For 11 crystals that contain indium I calculated the mean nearest-neighbour distance, density and density of states near the Fermi level with LDA, running the calculations in CP2K. The table lists the results. Unlike the other columns, the mean atomic mass needs no calculation beyond the formula.

| crystal | mean atomic mass (u) | mean nearest-neighbour distance (Å) | density (g/cm³) | DOS within 0.2 eV of the Fermi level (states/eV per atom) |
|---|---|---|---|---|
| Al3In (I4/mmm) | 49 | 2.94 | 4.48 | 0.440 |
| Ga3InAsN3 (Cm) | 55 | 2.04 | 6.25 | 0.075 |
| AlIn3PN3 (P3m1) | 56 | 2.10 | 5.78 | 0.090 |
| Ga3InSb3As (P3m1) | 96 | 2.59 | 5.70 | 0.063 |
| In2PTe (Imma) | 97 | 2.75 | 6.32 | 0.200 |
| Ga3In2Sb5 (R3m) | 105 | 2.67 | 5.77 | 0.033 |
| In2SnTe2Se2 (R3m) | 109 | 2.82 | 6.68 | 0.218 |
| GaIn2Sb3 (P3m1) | 111 | 2.71 | 5.79 | 0.038 |
| InSb (P4/mmm) | 118 | 3.27 | 7.49 | 0.498 |
| InTe (rock salt) | 121 | 3.06 | 7.02 | 0.449 |
| LaIn (CsCl type) | 127 | 3.35 | 7.26 | 0.574 |

Most crystals with a higher density of states near the Fermi level also come out with a larger mean nearest-neighbour distance. Against this tendency, the mean nearest-neighbour distance of Ga3InAsN3 (2.04 Å) is smaller than that of Ga3In2Sb5 (2.67 Å), although Ga3InAsN3 has a higher density of states near the Fermi level (0.075 states/eV per atom against 0.033 states/eV per atom).

I see the same kind of exception for AlIn3PN3 and GaIn2Sb3. With 0.090 states/eV per atom, AlIn3PN3 has a higher density of states near the Fermi level than GaIn2Sb3 with 0.038 states/eV per atom, but its mean nearest-neighbour distance of 2.10 Å is smaller than the 2.71 Å of GaIn2Sb3. I split the table into the 4 crystals that contain gallium and the others. The mean density of states near the Fermi level is 0.052 states/eV per atom for the first group and 0.353 states/eV per atom for the second.